This table records the calculated mean nearest-neighbour distance and density of states near the Fermi level for 14 crystals that contain tantalum. All calculations were done with SCAN+rVV10 in VASP.

```
crystal    structure  mean nearest-neighbour distance (Å)  DOS within 0.2 eV of the Fermi level (states/eV per atom)
Ta3Nb          Fm-3m                                 2.83                                                        1.3
Ta3Mo          Fm-3m                                 2.80                                                        1.0
Ti2TaW5       I4/mmm                                 2.73                                                        1.0
Ta3Ru          Fm-3m                                 2.76                                                        0.6
TiTa2N        P4/nmm                                 2.21                                                        0.6
Ta2Se5          Cmmm                                 2.49                                                        0.6
TaNb2W5       I4/mmm                                 2.76                                                        0.4
TaSi2         P6_422                                 2.56                                                        0.3
MgTaPt2       P4/mmm                                 2.75                                                        0.3
TiTaPb2O6     P4/mmm                                 2.14                                                        0.3
Ti2TaSi6        C222                                 2.55                                                        0.3
TaSi3Ge3C       P3m1                                 2.21                                                        0.3
Ta5NbC3         P31m                                 2.17                                                        0.2
Zr3TaC4         Cmmm                                 2.29                                                        0.2
```

Across the table, the density of states near the Fermi level was generally higher for crystals whose mean nearest-neighbour distance was larger. The tendency did not hold for MgTaPt2 and TiTa2N. Although the mean nearest-neighbour distance of MgTaPt2 was larger (2.75 Å, compared with 2.21 Å), its density of states near the Fermi level came out lower (0.3 states/eV per atom, compared with 0.6 states/eV per atom).